# Formation energy and density for a set of crystals that contain niobium

The following 10 crystals that contain niobium were calculated with PBEsol in VASP 6.6.1, and the table gives their formation energy and density. Unlike the other columns, the mean atomic mass is obtained from the formula and not computed.

| crystal | structure | formation energy (eV/atom) | density (g/cm³) | mean atomic mass (u) |
|---|---|---|---|---|
| NbCu | R-3m | 0.2627 | 8.728 | 78.23 |
| Nb2CrFe | P4/mmm | -0.0466 | 8.701 | 73.41 |
| NbNi3 | Pmmn | -0.3334 | 9.401 | 67.25 |
| Nb3AlPtMo3 | Pmm2 | -0.2535 | 10.271 | 98.58 |
| LaNbO4 | P2_1 | -3.1830 | 6.353 | 49.30 |
| Hf3Nb3CN5 | P2/m | -1.4959 | 11.227 | 74.69 |
| NbPt2Mo | Pmm2 | -0.5301 | 15.665 | 144.75 |
| SrNb2SnO6 | P4/mmm | -2.4959 | 6.239 | 48.81 |
| Nb2GaC | P6_3/mmc | -0.6215 | 7.840 | 66.89 |
| LiScNbBiO6 | Pm | -2.5050 | 5.614 | 44.98 |

The highest density in the table belongs to NbPt2Mo (15.665 g/cm³), the lowest to LiScNbBiO6 (5.614 g/cm³). The mean atomic mass and the density broadly rise together: a higher mean atomic mass usually comes with a higher density. NbCu and NbNi3 do not follow this tendency. NbCu has the higher mean atomic mass (78.23 u against 67.25 u), but its density (8.728 g/cm³) is lower than that of NbNi3 (9.401 g/cm³). Density is mean atomic mass over volume per atom. The mean atomic mass of NbCu is higher than that of NbNi3, but the volume per atom is larger, 14.883 Å³ against 11.878 Å³, and this makes NbCu the less dense crystal. The mean density is 6.069 g/cm³ over the 3 crystals that contain oxygen and 10.262 g/cm³ over all other entries.